Young's modulus, elastic constant C12 and elastic constant C44 of crystals that contain tin

For 9 crystals that contain tin, we calculated the Young's modulus, elastic constant C12 and elastic constant C44 with PBE+D3, using CP2K 2026.2. The results are collected in the table below.

```json
[
  {"crystal": "SiSnC2", "structure": "P6_3mc", "Young's modulus (GPa)": 292, "C12 (GPa)": 83.97, "C44 (GPa)": 104},
  {"crystal": "SiSnC2", "structure": "R3m", "Young's modulus (GPa)": 229, "C12 (GPa)": 55.85, "C44 (GPa)": 63},
  {"crystal": "ZnSnN2", "structure": "P-4m2", "Young's modulus (GPa)": 169, "C12 (GPa)": 47.54, "C44 (GPa)": 93},
  {"crystal": "LaSn3", "structure": "Cu3Au type", "Young's modulus (GPa)": 72, "C12 (GPa)": 44.90, "C44 (GPa)": 36},
  {"crystal": "SnS2", "structure": "Fd-3m", "Young's modulus (GPa)": 67, "C12 (GPa)": 28.88, "C44 (GPa)": 35},
  {"crystal": "Sn4SeS7", "structure": "P3m1", "Young's modulus (GPa)": 52, "C12 (GPa)": 30.02, "C44 (GPa)": 10},
  {"crystal": "Sn2TeSeS2", "structure": "P3m1", "Young's modulus (GPa)": 36, "C12 (GPa)": 37.20, "C44 (GPa)": 9},
  {"crystal": "ZnSnBr6", "structure": "R3", "Young's modulus (GPa)": 25, "C12 (GPa)": 17.88, "C44 (GPa)": 6},
  {"crystal": "SnPbCl6", "structure": "R3", "Young's modulus (GPa)": 13, "C12 (GPa)": 13.56, "C44 (GPa)": 7}
]
```

As a rule, the elastic constant C44 tends to be higher where the Young's modulus is higher. Compare SiSnC2 (R3m) and ZnSnN2: SiSnC2 (R3m) has a higher Young's modulus, 229 GPa against 169 GPa, and still its elastic constant C44 of 63 GPa is lower than the 93 GPa of ZnSnN2. If we take only the 3 crystals that contain sulfur, the mean elastic constant C44 is 18 GPa, compared with 52 GPa for the remaining ones.